For 16 crystals of space group Fm-3m, the elastic constant C12, mean nearest-neighbour distance, Young's modulus and elastic constant C44 were calculated with MACE-MPA-0 in MACE and collected in the table below.

```
crystal    C12 (GPa)  mean nearest-neighbour distance (Å)  Young's modulus (GPa)  C44 (GPa)
Ni7Au         158.21                               2.5571                    221        121
NaNdZr2O6      82.74                               2.2471                    206         57
Fe2Co21B6     161.41                               2.1135                    284        119
Ca2LiOsO6      76.89                               2.0701                    100         44
Ni7Cu         165.35                               2.4982                    233        129
Cs2PtI6         7.01                               3.0416                     10          5
Sr2MgMoO6      85.51                               2.1307                    194         83
LaYGa2O6      125.92                               2.1001                    248         98
Ni7Ru         176.21                               2.5247                    254        132
Ba2LuNbO6      80.30                               2.2375                    205         73
Ba2HfRuO6     105.00                               2.2195                    218         80
Rb2TeBr6        7.08                               3.0018                     11          5
FeW3          221.49                               2.6918                    266        114
SrCaNb2O6      94.08                               2.1972                    189         46
LuScAl2O6     108.81                               1.9742                    336        129
Ba2CrReO6      84.03                               2.1814                    165         81
```

- A higher elastic constant C12 tended to go with a higher elastic constant C44 in this table.
- An example that did not follow was FeW3 against LuScAl2O6. The elastic constant C12 was 221.49 GPa for FeW3 and 108.81 GPa for LuScAl2O6, yet the elastic constant C44 of FeW3 (114 GPa) was lower than that of LuScAl2O6 (129 GPa).
- Of the crystals in the table, 3 contain nickel. Their mean elastic constant C44 was 127 GPa, against 72 GPa for the others.